The table below lists the densities of states near the Fermi level of 9 crystals that contain molybdenum, calculated with r2SCAN+rVV10 in VASP. All structures had been relaxed with PBE before these calculations were made. The mean atomic mass is not a result of the calculations. It follows directly from the chemical formula.

| crystal | DOS within 0.2 eV of the Fermi level (states/eV per atom) | mean atomic mass (u) |
|---|---|---|
| WMoSiN (Pmm2) | 0.40 | 80.5 |
| ZrMo4N5 (Immm) | 0.48 | 54.5 |
| ZrMoN2 (P-3m1) | 0.30 | 53.8 |
| MoSiGe (I4mm) | 0.09 | 65.6 |
| TiRu4Mo3 (Cmmm) | 0.59 | 92.5 |
| WMo3N2 (Imm2) | 0.53 | 83.3 |
| WMo (R-3m) | 0.72 | 139.9 |
| IrMo (Pmma) | 0.66 | 144.1 |
| VMo4 (Fmmm) | 0.51 | 86.9 |

Reading down the density of states near the Fermi level column, the highest value is that of WMo, 0.72 states/eV per atom, and the lowest value is that of MoSiGe, 0.09 states/eV per atom. In general, the higher the density of states near the Fermi level, the higher the mean atomic mass, although the trend is not strict. The trend does not hold for every pair. ZrMo4N5 has the higher density of states near the Fermi level (0.48 states/eV per atom against 0.40 states/eV per atom), yet its mean atomic mass is lower than that of WMoSiN (54.5 u against 80.5 u).